Below are the density, band gap and mean nearest-neighbour distance of 11 crystals of space group P-3m1 that contain selenium. All values were calculated with r2SCAN+rVV10 in VASP.

```
crystal    density (g/cm³)  band gap (eV)  mean nearest-neighbour distance (Å)
Sn3Te2Se             6.355            0.0                                3.088
Pb2Bi2Se5            7.820            0.7                                2.963
SnTeSe               6.206            0.0                                2.870
MgPb2SeS2            6.670            0.5                                2.845
TiSnSe4              5.479            0.2                                2.634
Ga2Ge2Se5            5.744            0.0                                2.629
WTeSe                9.315            0.8                                2.605
HfPtSe4              8.095            0.4                                2.588
TiTaSe4              6.817            0.0                                2.573
VPtSe2S2             6.628            0.0                                2.456
BSe                  4.524            2.1                                1.888
```

In this set, the band gap did not follow the density in any recognisable pattern.